The table listed the surface energy, electron affinity and band gap of 8 films that contain potassium, calculated with PBEsol in Quantum ESPRESSO 7.5.

```
crystal            crystal structure    film  surface energy (J/m²)  electron affinity (eV)  band gap (eV)
CsKF2(110)                    P4/mmm  11.4 Å                    0.1                    0.76           4.53
K4NaCl5(010)                    Immm   6.2 Å                    0.1                    1.30           4.92
KHS(100)                      P2_1/m   8.4 Å                    0.2                    1.44           3.00
KSbO2(001)                      C2/c   4.6 Å                    0.3                    2.28           2.26
KH(110)                    rock salt  11.9 Å                    0.3                    0.81           2.60
KHgSb(11-20)                P6_3/mmc   7.2 Å                    0.4                    3.64           0.23
K2HgO2(100)                   I4/mmm   7.8 Å                    0.4                    1.46           1.38
K2Ge2Pb2O7(10-10)                P-3  10.0 Å                    0.6                    2.24           2.48
```

For the 3 crystals that contain oxygen, the mean surface energy came to 0.4 J/m². The remaining crystals averaged 0.2 J/m². A larger band gap mostly went together with a lower surface energy. Compared with KHgSb(11-20), K2Ge2Pb2O7(10-10) had a larger band gap, 2.48 eV against 0.23 eV, but a higher surface energy, 0.6 J/m² against 0.4 J/m², contrary to the tendency.